# Sheets that contain bromine, calculated electron affinity and minimum direct gap

Below are electron affinity and minimum direct gap of 7 sheets that contain bromine, all computed with PBE0@PBE in GPAW 26.7.0. Before these calculations, each structure was relaxed with PBE+D3(BJ).

```
crystal             form  electron affinity (eV)  minimum direct gap (eV)
Sn2BrN      single layer                   4.396                     1.64
GaSBr           2 layers                   4.365                     3.07
AgSbBr4         2 layers                   4.054                     3.42
BiSbBr6         2 layers                   3.686                     3.92
LiBiBr2Cl2  single layer                   3.065                     4.82
AuBr            3 layers                   3.013                     3.23
Mg2SnBr6    single layer                   2.829                     4.76
```

The minimum direct gap is largest for LiBiBr2Cl2, at 4.82 eV, and smallest for Sn2BrN, at 1.64 eV. A larger electron affinity tends to go with a smaller minimum direct gap. Against this tendency, the electron affinity of BiSbBr6 exceeds that of AuBr (3.686 eV against 3.013 eV), while its minimum direct gap is larger: 3.92 eV against 3.23 eV. The electron affinity of LiBiBr2Cl2 (3.065 eV) is close to that of AuBr (3.013 eV). Their minimum direct gaps, 4.82 eV and 3.23 eV, are not.